### Calculated minimum optical phonon frequency and density, crystals of space group P-6m2 that contain chlorine

Below: minimum optical phonon frequency and density for 7 crystals of space group P-6m2 that contain chlorine, as calculated with SevenNet-0 in SevenNet 0.13.0.

```
crystal    min. optical phonon at Γ (cm⁻¹)  density (g/cm³)
Na3BrCl2                                52             2.46
Cs2TiPCl                                33             3.35
InCuPCl                                -31             4.26
InAgPCl                                -46             4.52
V4AsC2Cl                               -60             5.58
NaInPCl                                -60             2.64
Fe4AsC2Cl                             -156             6.38
```

In most cases, a crystal with a higher minimum optical phonon frequency showed a lower density. Against this tendency, the density of InCuPCl (4.26 g/cm³) was higher than that of NaInPCl (2.64 g/cm³), even though InCuPCl had the higher minimum optical phonon frequency (-31 cm⁻¹ against -60 cm⁻¹). Imaginary phonon frequencies were entered in the table as negative numbers. Any such entry showed that the structure was not stable in this form.